Below are minimum direct gap and ionisation energy of 10 films with (100) faces. All values were calculated with SCAN in VASP 6.6.1. All structures had been relaxed with PBEsol before these calculations.

| crystal | crystal structure | film | minimum direct gap (eV) | ionisation energy (eV) |
|---|---|---|---|---|
| Al2O3(100) | C2/m | 11.5 Å | 5.30 | 7.29 |
| ZrO2(100) | – | 8 Å, O at the surface | 4.04 | 7.69 |
| GaPO4(100) | I-4 | 7.4 Å | 3.68 | 8.97 |
| BaBiBrO2(100) | I4mm | 4.1 Å | 2.98 | 5.75 |
| RbLiSe(100) | P4/nmm | 11.4 Å | 2.67 | 4.14 |
| Al2Ga2InP5(100) | Imm2 | 3.9 Å | 2.12 | 5.68 |
| Ga3AsP2(100) | I-4m2 | 3.9 Å | 1.94 | 5.49 |
| RbNaLi2O2(100) | Pmn2_1 | 5.2 Å | 1.70 | 2.74 |
| LiBiTeSe(100) | Pmn2_1 | 6.7 Å | 0.87 | 5.06 |
| Ga3Sb2As(100) | I-4m2 | 10.6 Å | 0.49 | 4.63 |

Minimum direct gap tends to be larger where ionisation energy is higher. Compare GaPO4(100) and Al2O3(100). GaPO4(100) has a higher ionisation energy (8.97 eV vs 7.29 eV), but its minimum direct gap is smaller: 3.68 eV vs 5.30 eV. Minimum direct gap is largest for Al2O3(100) (5.30 eV) and smallest for Ga3Sb2As(100) (0.49 eV).